The electron affinity, band gap and ionisation energy of 9 films with (11-20) faces, calculated at the PBE+D3(BJ) level with GPAW, are listed in the table. The geometries used here were obtained from an earlier relaxation with PBE.

\begin{tabular}{lrrrrr}
\hline
crystal & crystal structure & film & electron affinity (eV) & band gap (eV) & ionisation energy (eV) \\
\hline
Li4CdP2(11-20) & R-3m & 8.7 Å & 3.2 & 1.045 & 4.2 \\
AlB2AsP2(11-20) & P3m1 & 8.7 Å & 4.6 & 0.519 & 5.1 \\
Cd2AsCl(11-20) & P3m1 & 4.5 Å & 3.6 & 1.811 & 5.4 \\
ZnSiN2(11-20) & R-3m & 5.7 Å & 4.3 & 1.135 & 5.4 \\
CdSnP2(11-20) & R3m & 4.2 Å & 4.1 & 1.379 & 5.5 \\
ZnCdTe2(11-20) & P3m1 & 4.5 Å & 3.2 & 2.378 & 5.6 \\
ZnCdO2(11-20) & R3m & 5.1 Å & 4.6 & 1.104 & 5.7 \\
GaAlP2(11-20) & P3m1 & 7.8 Å & 3.9 & 1.808 & 5.7 \\
ZnS(11-20) & wurtzite & 7.7 Å & 3.6 & 2.672 & 6.3 \\
\hline
\end{tabular}

Among the crystals listed, ZnS(11-20) exhibits the largest band gap, at 2.672 eV, while AlB2AsP2(11-20) exhibits the smallest, at 0.519 eV. As a general tendency, crystals whose band gap is larger also have a higher ionisation energy. One counterexample is found in Cd2AsCl(11-20), whose band gap is larger than that of ZnCdO2(11-20) (1.811 eV against 1.104 eV) while its ionisation energy is lower (5.4 eV against 5.7 eV). When the crystals are divided according to whether they contain phosphorus, mean band gaps of 1.188 eV (for the 4 that do) and 1.820 eV (for the others) are obtained.